# Ionisation energy and net spin moment per atom of films that contain manganese: calculated values

Below are 6 films that contain manganese. Their ionisation energy and net spin moment per atom were computed at the PBE level with VASP 6.6.1.

```
crystal	crystal structure	film	ionisation energy (eV)	net moment per atom (μB)
NaMnF4(001)	P2_1/c	11.2 Å	6.6	0.667
MnCdPI(11-20)	P3m1	3.9 Å	4.5	1.250
LiMnAsO4(100)	I-4	12.4 Å	6.0	0.714
MnCdTe2(100)	Pmn2_1	6.9 Å	4.8	1.250
MnCdS2(100)	Pmn2_1	6.1 Å	4.9	1.250
RbMnBr3(10-10)	P6_3/mmc	6.6 Å	4.7	1.000
```

There is a general trend between the net spin moment per atom and the ionisation energy. It is not strict, but a larger net spin moment per atom mostly means a lower ionisation energy. An example against the trend is MnCdS2(100) compared with RbMnBr3(10-10). With 1.250 μB against 1.000 μB, MnCdS2(100) has the larger net spin moment per atom. Its ionisation energy, however, is higher: 4.9 eV against 4.7 eV. Of the crystals in the table, 3 contain cadmium. Their average net spin moment per atom is 1.250 μB. For the remaining crystals the average is 0.794 μB.